### Results for films that contain zinc: band gap, ionisation energy and mean nearest-neighbour distance

For 15 films that contain zinc, the table gives the band gap, ionisation energy and mean nearest-neighbour distance. These are calculated values, obtained with PBEsol in VASP 6.6.1.

```
crystal            crystal structure    film  band gap (eV)  ionisation energy (eV)  mean nearest-neighbour distance (Å)
NaZnP(100)                    P4/nmm  12.0 Å          0.753                    3.71                                 2.59
Zn2AgBO4(100)                  I-42m   4.7 Å          1.116                    6.36                                 1.70
ZnAlSbTe(11-20)                  R3m   8.7 Å          1.156                    5.04                                 2.62
Zn5TeSe2S2(100)                 Imm2   6.0 Å          1.406                    5.17                                 2.35
ZnHgSeS(11-20)                  P3m1   6.0 Å          1.599                    5.79                                 2.38
ZnCd2SeS2(010)                  Imm2   6.1 Å          1.607                    5.51                                 2.39
MgZn2O3(100)                  Cmc2_1  14.6 Å          1.719                    6.41                                 1.94
ZnCdHgTe3(11-20)                P3m1   4.5 Å          1.805                    5.26                                 2.66
MgZn2Te2Se(100)                 Imm2   8.5 Å          1.974                    5.46                                 2.53
Zn3SeS2(11-20)                  P3m1   5.8 Å          2.172                    5.87                                 2.29
MgZnSe2(11-20)                  P3m1  10.2 Å          2.263                    5.96                                 2.44
MgZn3Se2S2(11-20)               P3m1   5.9 Å          2.542                    6.01                                 2.34
Mg2Zn2SeS3(11-20)               P3m1   7.9 Å          2.674                    6.12                                 2.33
ZnS(110)                 zinc blende   3.8 Å          2.842                    6.07                                 2.24
ZnSi2SnO6(001)                  C2/c   5.1 Å          3.968                    6.81                                 1.70
```

In general, crystals with a higher ionisation energy have a smaller mean nearest-neighbour distance, although the relation is only approximate. One exception is MgZnSe2(11-20), with an ionisation energy of 5.96 eV and a mean nearest-neighbour distance of 2.44 Å, compared with Zn5TeSe2S2(100), with an ionisation energy of 5.17 eV and a mean nearest-neighbour distance of 2.35 Å. Its ionisation energy is higher, but its mean nearest-neighbour distance is larger.